The table below lists 12 crystals that contain lanthanum with their density, mean nearest-neighbour distance and minimum direct gap. All of these values come from HSE06 calculations run in the unnamed code.

```
crystal,structure,density (g/cm³),mean nearest-neighbour distance (Å),minimum direct gap (eV)
LaZnPO,P4/nmm,5.730,2.425,1.478
LaBiTeO2,I4mm,7.986,2.561,1.820
LaTaO4,Cmc2_1,7.758,2.019,5.187
LaZnAuSb2,P3m1,7.670,2.794,0.198
LaSc3InN5,Imm2,5.823,2.236,1.063
Ba2LaTaO6,Fm-3m,7.010,2.242,4.989
La2AlInO6,R-3,6.916,2.032,6.064
LaSiO,R-3m,5.054,2.404,1.243
LaAgO2,R-3m,5.957,2.142,4.291
LaBiO4,C2/c,7.748,2.098,2.692
Ba2LaTaO6,R-3,7.120,2.179,5.298
LaTaO4,Pbca,7.682,2.036,4.141
```

The minimum direct gap is largest for La2AlInO6 (6.064 eV) and smallest for LaZnAuSb2 (0.198 eV). The mean nearest-neighbour distance and the minimum direct gap mostly pull in opposite directions here. Where the mean nearest-neighbour distance is larger, the minimum direct gap is usually smaller.

Not every pair fits. For LaBiTeO2 the mean nearest-neighbour distance is 2.561 Å and for LaSc3InN5 it is 2.236 Å, so LaBiTeO2 is ahead there. Its minimum direct gap, however, is larger: 1.820 eV for LaBiTeO2, 1.063 eV for LaSc3InN5. Averaged over the 4 crystals that contain tantalum, the minimum direct gap is 4.904 eV. Over the remaining crystals it is 2.356 eV. For LaSc3InN5 and Ba2LaTaO6 (Fm-3m) the mean nearest-neighbour distance is almost equal, 2.236 Å versus 2.242 Å. The minimum direct gap is not: 1.063 eV versus 4.989 eV.